# Results for crystals of space group Pbca: density and volume per atom

The calculations used PET-OMAD-S as implemented in UPET 0.3.1. They were carried out for 10 crystals of space group Pbca. The table gives the resulting density and volume per atom. The column of mean atomic mass was not calculated. It is derived from each formula.

\begin{tabular}{lrrr}
\hline
crystal & density (g/cm³) & volume per atom (Å³) & mean atomic mass (u) \\
\hline
WO2 & 10.90 & 10.96 & 72 \\
HfO2 & 10.26 & 11.35 & 70 \\
AuSn2 & 10.07 & 23.88 & 145 \\
ZnBi & 8.69 & 26.23 & 137 \\
CdAs & 6.67 & 23.31 & 94 \\
ZnSb & 6.55 & 23.72 & 94 \\
NbO2 & 5.98 & 11.55 & 42 \\
GeO2 & 5.92 & 9.78 & 35 \\
PdS2 & 5.07 & 18.62 & 57 \\
TiO2 & 4.16 & 10.63 & 27 \\
\hline
\end{tabular}

- The table shows a tendency. A larger volume per atom usually comes with a higher mean atomic mass.
- An exception appears with NbO2 and WO2. With 11.55 Å³, NbO2 has the larger volume per atom, while WO2 has 10.96 Å³. The mean atomic mass of NbO2, 42 u, is lower than the 72 u of WO2.
- ZnBi has the largest volume per atom of the table, 26.23 Å³. GeO2 has the smallest, 9.78 Å³.